For 12 point defects in crystals that contain nitrogen, the table gives the change in volume per atom, distance to the site's neighbours and maximum gap near the Fermi level calculated with PBE in Quantum ESPRESSO 7.5.

| crystal | crystal structure | defect | change in volume (%) | mean distance to neighbours (Å) | max. gap near the Fermi level (eV) |
|---|---|---|---|---|---|
| BN | I-4m2 | 6.25% Si, −2% biaxial strain in the (001) plane | 2.27 | 1.69 | 3.70 |
| Si3N4 | I-43d | 6.25% O | 0.93 | 1.84 | 3.63 |
| Si3Ge3N8 | Pm | S-doped, cell of 28 atoms | 6.13 | 2.19 | 2.11 |
| HfAlN2F | P-6m2 | 16.7% Zn | 1.30 | 2.12 | 2.09 |
| Al3InN4 | Pm | Sn-doped, cell of 32 atoms | 0.75 | 2.12 | 1.89 |
| Al2GaN3 | P3m1 | P-doped, cell of 48 atoms | 2.88 | 2.19 | 1.70 |
| GaAlN2 | Pm | 12.5% C | 1.32 | 2.00 | 1.47 |
| ScAlN2 | P3m1 | 25% Cd | 0.49 | 2.36 | 1.42 |
| Ge3N4 | I-43d | Si-doped, cell of 28 atoms | 7.20 | 2.16 | 1.08 |
| GaN | wurtzite | As-doped, cell of 36 atoms | 4.44 | 2.29 | 1.05 |
| Si2GeN4 | I-42d | Se-doped, cell of 28 atoms | 6.36 | 2.31 | 0.83 |
| InAlN2 | P3m1 | Se-doped, cell of 36 atoms | 4.07 | 2.58 | 0.40 |

Crystals with a larger maximum gap near the Fermi level mostly have a smaller distance to the site's neighbours. Against the tendency, S-doped Si3Ge3N8 has a larger maximum gap near the Fermi level than GaAlN2 with 12.5% C (2.11 eV against 1.47 eV) and still a distance to the site's neighbours that is larger, 2.19 Å against 2.00 Å. Maximum gap near the Fermi level ranges from 0.40 eV for Se-doped InAlN2 to 3.70 eV for BN with 6.25% Si.